Crystals of space group I-42m that contain oxygen: volume per atom, band gap and lattice parameter c

The following table contains the volume per atom, band gap and lattice parameter c of 7 crystals of space group I-42m that contain oxygen. None of the values are measured. They were obtained from calculations with PBEsol+U in SIESTA.

```
crystal,volume per atom (Å³),band gap (eV),c (Å)
Rb3TaO8,16.434,3.07,7.930
KLaTi2O6,11.902,2.27,7.887
BaTiAl2O6,10.562,1.70,7.441
SrTiAl2O6,9.936,1.63,7.387
CaTiAl2O6,9.562,1.59,7.301
Rb3VO8,15.685,1.42,7.782
TiAl2PbO6,10.141,0.96,7.435
```

Of all the entries, CaTiAl2O6 shows the smallest lattice parameter c and Rb3TaO8 the largest, with values of 7.301 Å and 7.930 Å respectively. In general, the volume per atom is larger where the lattice parameter c is larger, with some exceptions. The comparison of KLaTi2O6 with Rb3VO8 runs against this pattern. Although KLaTi2O6 has a larger lattice parameter c (7.887 Å versus 7.782 Å), its volume per atom of 11.902 Å³ is smaller than that of Rb3VO8 (15.685 Å³). Grouping the table shows a difference in lattice parameter c: a mean of 7.391 Å for the 4 crystals that contain aluminium, and 7.866 Å for the rest. The lattice parameter c increases steadily along the series CaTiAl2O6 7.301 Å, SrTiAl2O6 7.387 Å, BaTiAl2O6 7.441 Å, in which one element is replaced by the next one down its group.